Listed below are 17 crystals of three elements together with their Fermi velocities, as obtained from calculations with SCAN in VASP. The crystal structures had been relaxed with LDA beforehand. The mean atomic mass is obtained from the formula of each compound and is therefore not an outcome of the calculations.

```
crystal  structure  mean atomic mass (u)  mean Fermi velocity (×10⁵ m/s)
AgAuSb2       Cmmm                   137                          12.587
La2ScTa       Pmm2                   126                           2.706
Ga2PtRu     P4/mmm                   109                           7.907
HfTaN2      P4/mmm                    97                          10.553
HfTaN2       P-6m2                    97                           5.144
La2ScV        Pmm2                    93                           3.004
La2ScTi       Pmm2                    93                           1.794
RuWN2         Pmm2                    78                           3.313
WMoN2         Pmm2                    77                           5.934
TaNbN2      P4/mmm                    75                           9.056
TaNbN2       P-6m2                    75                           4.784
ZrTaN2       P-6m2                    75                           4.669
Ga2NiRu     P4/mmm                    75                           5.554
TaVN2       P4/mmm                    65                           5.080
TiTaN2      P4/mmm                    64                           9.372
TiTaN2       P-6m2                    64                           3.966
LiVS2        P-3m1                    31                           3.144
```

For the crystals considered here, the Fermi velocity and the mean atomic mass vary largely independently of each other.